# Point defects in crystals that contain zirconium: change in volume per atom and distance to the site's neighbours

We calculated change in volume per atom and distance to the site's neighbours for 18 point defects in crystals that contain zirconium. The runs used PBE+D3(BJ) in GPAW. Results are in the table.

```
crystal     crystal structure                                           defect  change in volume (%)  mean distance to neighbours (Å)
ZrTiTe2Se2                 Pm                       As-doped, cell of 24 atoms                 -0.84                           2.5559
ZrHf3Se8                 P2/m                        V-doped, cell of 24 atoms                 -3.09                           2.5616
Zr2HfS6                  C2/m                                         16.7% Sb                  0.91                           2.5898
ZrSnSe2S2                P2/m                                            25% P                 -3.40                           2.6060
ZrWSe2S2                 P3m1                                           25% Cl                 -0.11                           2.6109
ZrBr3                P6_3/mcm                                           25% Ti                 -1.35                           2.6175
Zr2Sn2SeS7               P3m1                       In-doped, cell of 36 atoms                 -0.82                           2.6194
ZrHfTeSe3                  Pm                       Nb-doped, cell of 24 atoms                 -2.40                           2.6505
ZrHf2Se3S3               P3m1                        Y-doped, cell of 36 atoms                  0.24                           2.7191
ZrHfTiSe6                P3m1                       Lu-doped, cell of 36 atoms                  0.60                           2.7253
ZrSn4Se2S8               P3m1                                           25% Bi                  1.36                           2.7701
ZrSnS4                   P3m1                                         12.5% As                  0.09                           2.8188
ZrMoTeS3                 P3m1                                          16.7% I                  5.65                           2.8237
ZrMoS4                  P-6m2                                           25% As                 -0.07                           2.8733
ZrTiSe4                  P2/m  25% Bi, −1.5% biaxial strain in the (100) plane                  7.16                           2.9943
ZrSn3Se4S4               P3m1                       Bi-doped, cell of 36 atoms                  1.71                           3.0200
ZrSn3Se8                P-3m1                                          4.17% I                  3.55                           3.0437
Zr2HfSeS5                P3m1                       Bi-doped, cell of 36 atoms                  0.50                           3.1109
```

In most cases, a larger distance to the site's neighbours goes with a larger change in volume per atom. An exception: Nb-doped ZrHfTeSe3 has a larger distance to the site's neighbours than Zr2HfS6 with 16.7% Sb (2.6505 Å, 2.5898 Å), but a smaller change in volume per atom (-2.40 %, 0.91 %).

The same kind of exception occurs for Bi-doped Zr2HfSeS5 and ZrMoTeS3 with 16.7% I. Bi-doped Zr2HfSeS5 has the larger distance to the site's neighbours, 3.1109 Å compared with 2.8237 Å. Its change in volume per atom, however, is smaller, 0.50 % compared with 5.65 %. Zr2HfS6 with 16.7% Sb and ZrSnSe2S2 with 25% P have nearly the same distance to the site's neighbours (2.5898 Å and 2.6060 Å). Their change in volume per atom differs clearly: 0.91 % against -3.40 %.